### Calculated net spin moment per atom and elastic constant C44 for crystals with the Heusler structure

The net spin moment per atom and elastic constant C44 of 9 crystals with the Heusler structure were computed in VASP 6.6.1 at the PBEsol level and are listed here.

| crystal | net moment per atom (μB) | C44 (GPa) |
|---|---|---|
| MnCo2Sb | 1.468 | 110.18 |
| MnRh2Si | 1.155 | 97.19 |
| MnAu2Sn | 1.039 | 33.38 |
| FeNi2Sb | 0.791 | 73.18 |
| MnFe2Si | 0.750 | 185.30 |
| ZrCo2Sn | 0.499 | 95.60 |
| MnW2Si | 0.383 | 128.60 |
| ZrGaCo2 | 0.246 | 91.01 |
| Ta2CoMo | 0.232 | 95.05 |

The highest elastic constant C44 in the table belongs to MnFe2Si, at 185.30 GPa, and the lowest to MnAu2Sn, at 33.38 GPa. Sorting by the net spin moment per atom leaves the elastic constant C44 without a clear pattern.